Using SevenNet at the SevenNet-0 level, we computed the elastic constant C13, transverse speed of sound and elastic constant C33 of 14 crystals of three elements. The table collects these results.

| crystal | structure | C13 (GPa) | transverse speed of sound (km/s) | C33 (GPa) |
|---|---|---|---|---|
| HfSi2C3 | P3m1 | 118.5 | 3.047 | 369 |
| SiSn3O8 | R-3 | 106.2 | 3.945 | 399 |
| VSbO4 | I-4m2 | 97.7 | 3.063 | 161 |
| YBiO3 | P-3m1 | 93.2 | 2.032 | 145 |
| GaBP2 | P-4m2 | 88.4 | 2.942 | 159 |
| Ba3Ru2O7 | I4/mmm | 79.1 | 2.403 | 164 |
| NiRuSn8 | I-4c2 | 51.3 | 1.269 | 85 |
| Mg6ZnS7 | R-3m | 42.5 | 3.344 | 132 |
| Mg4Ta2Se9 | P-3c1 | 39.2 | 1.620 | 75 |
| Pb7Se3S4 | R-3m | 37.5 | 1.669 | 62 |
| In2AsP | P3m1 | 32.6 | 2.154 | 81 |
| Ga3SbAs2 | P3m1 | 30.8 | 1.899 | 78 |
| TlBiF4 | P-42_1m | 27.5 | 1.159 | 53 |
| Ca2SbF | P4/mmm | 24.9 | 2.344 | 76 |

In most cases, the crystal with the higher elastic constant C33 also has the higher transverse speed of sound. Ba3Ru2O7 and Mg6ZnS7 go against this. The elastic constant C33 is higher for Ba3Ru2O7 (164 GPa) than for Mg6ZnS7 (132 GPa), whereas the transverse speed of sound of Ba3Ru2O7, 2.403 km/s, is lower than that of Mg6ZnS7, 3.344 km/s. Of the crystals in the table, SiSn3O8 has the highest transverse speed of sound, 3.945 km/s, and TlBiF4 has the lowest, 1.159 km/s. Averaged over the 4 crystals that contain oxygen, the transverse speed of sound is 2.861 km/s. For the remaining crystals the average is 2.145 km/s.